Calculations with WC, run in SIESTA, gave the mean nearest-neighbour distance, density and formation energy of 14 crystals of three elements, which are listed in the table.

<table>
<tr><th>crystal</th><th>structure</th><th>mean nearest-neighbour distance (Å)</th><th>density (g/cm³)</th><th>formation energy (eV/atom)</th></tr>
<tr><td>In4CuAu</td><td>P4/mmm</td><td>2.763</td><td>8.90</td><td>-0.0654</td></tr>
<tr><td>LuYN2</td><td>P-3m1</td><td>2.391</td><td>8.82</td><td>-2.1425</td></tr>
<tr><td>HfTi2N3</td><td>C2/m</td><td>2.111</td><td>8.58</td><td>-2.1463</td></tr>
<tr><td>LuGaO3</td><td>C2/m</td><td>2.003</td><td>8.06</td><td>-2.6853</td></tr>
<tr><td>MgNi4Ge</td><td>P-6m2</td><td>2.386</td><td>7.75</td><td>-0.1577</td></tr>
<tr><td>Hg2SeS</td><td>P3m1</td><td>2.598</td><td>7.72</td><td>-0.2784</td></tr>
<tr><td>LuSc2N3</td><td>Immm</td><td>2.252</td><td>7.17</td><td>-2.2797</td></tr>
<tr><td>NbCrSi</td><td>P-62m</td><td>2.466</td><td>6.93</td><td>-0.5222</td></tr>
<tr><td>AlIn3N4</td><td>R3m</td><td>2.063</td><td>6.14</td><td>-0.4359</td></tr>
<tr><td>GeSb2Se4</td><td>I-4m2</td><td>2.808</td><td>5.77</td><td>-0.1688</td></tr>
<tr><td>In6SbAs5</td><td>Cm</td><td>2.659</td><td>5.54</td><td>-0.1583</td></tr>
<tr><td>InAlSb2</td><td>R3m</td><td>2.717</td><td>4.96</td><td>-0.0974</td></tr>
<tr><td>NaTi2O4</td><td>spinel</td><td>2.030</td><td>3.78</td><td>-2.9963</td></tr>
<tr><td>BaYMg4</td><td>P-6m2</td><td>3.219</td><td>3.17</td><td>-0.0643</td></tr>
</table>

The mean nearest-neighbour distance ranged from 2.003 Å for LuGaO3 to 3.219 Å for BaYMg4, so these two crystals had the smallest and the largest mean nearest-neighbour distance in the set. Crystals with a larger mean nearest-neighbour distance mostly had a higher formation energy as well. Against this tendency, Hg2SeS had a larger mean nearest-neighbour distance than MgNi4Ge (2.598 Å against 2.386 Å) but a formation energy that was lower (-0.2784 eV/atom against -0.1577 eV/atom). With a mean nearest-neighbour distance of 2.063 Å for AlIn3N4 and 2.030 Å for NaTi2O4, the two crystals were close in mean nearest-neighbour distance, yet their formation energy came out clearly apart, at -0.4359 eV/atom and -2.9963 eV/atom.